Crystals of three elements, densities of states near the Fermi level

Here are 9 crystals of three elements. Their densities of states near the Fermi level were calculated with PW91 in Quantum ESPRESSO. Relaxation was done separately, with PBEsol. Mean atomic masses are from the formulas, not from the runs.

\begin{tabular}{lrrr}
\hline
crystal & structure & DOS within 0.2 eV of the Fermi level (states/eV per atom) & mean atomic mass (u) \\
\hline
TiSiN & I4\_1md & 0.8 & 30 \\
Al5CoRh4 & P4/m & 0.3 & 61 \\
NiPtGe2 & P2\_1/m & 0.3 & 100 \\
Hf5C2N3 & I4/mmm & 0.2 & 96 \\
SrNbO3 & cubic perovskite & 0.2 & 46 \\
SiGe2Sn & R3m & 0.1 & 73 \\
RbLi4La & P6/mmm & 0.9 & 42 \\
ErNbS4 & I-4m2 & 0.1 & 65 \\
PtIrMo6 & Pm-3 & 1.2 & 120 \\
\hline
\end{tabular}

The density of states near the Fermi level says little about the mean atomic mass here.